The density of states near the Fermi level, mean nearest-neighbour distance and maximum atomic spin moment shown here were obtained from PBE calculations in VASP 6.6.1 for 10 crystals that contain copper. The mean atomic mass followed from the formula and was therefore not one of the calculated results.

| crystal | DOS within 0.2 eV of the Fermi level (states/eV per atom) | mean nearest-neighbour distance (Å) | mean atomic mass (u) | max. spin moment of an atom (μB) |
|---|---|---|---|---|
| Ti3Al2Cu (P2/m) | 1.018 | 2.713 | 43.52 | 0.32 |
| MnGaCuPt (F-43m) | 0.477 | 2.643 | 95.82 | 3.62 |
| CuRh (Pmma) | 1.247 | 2.602 | 83.23 | 0.65 |
| Al2Cu3Ru3 (R-3m) | 0.682 | 2.574 | 68.48 | 1.25 |
| Co3Cu (I4/mmm) | 1.296 | 2.507 | 60.09 | 1.73 |
| Co5Cu3 (P-6m2) | 0.827 | 2.478 | 60.66 | 1.66 |
| Co4Ni3Cu (P-4m2) | 1.115 | 2.476 | 59.42 | 1.74 |
| AlCo2Cu2 (I4/mmm) | 0.983 | 2.464 | 54.39 | 0.69 |
| Co2Cu (P4/mmm) | 1.461 | 2.381 | 60.47 | 1.77 |
| ZnCu3O4 (Imm2) | 0.542 | 1.983 | 40.00 | 0.55 |

I looked for a link between density of states near the Fermi level and mean nearest-neighbour distance but found none that was clear in these data. The density of states near the Fermi level ranged from 0.477 states/eV per atom for MnGaCuPt to 1.461 states/eV per atom for Co2Cu. The 5 crystals that contain cobalt had a mean density of states near the Fermi level of 1.136 states/eV per atom, while the mean for the remaining crystals was 0.793 states/eV per atom.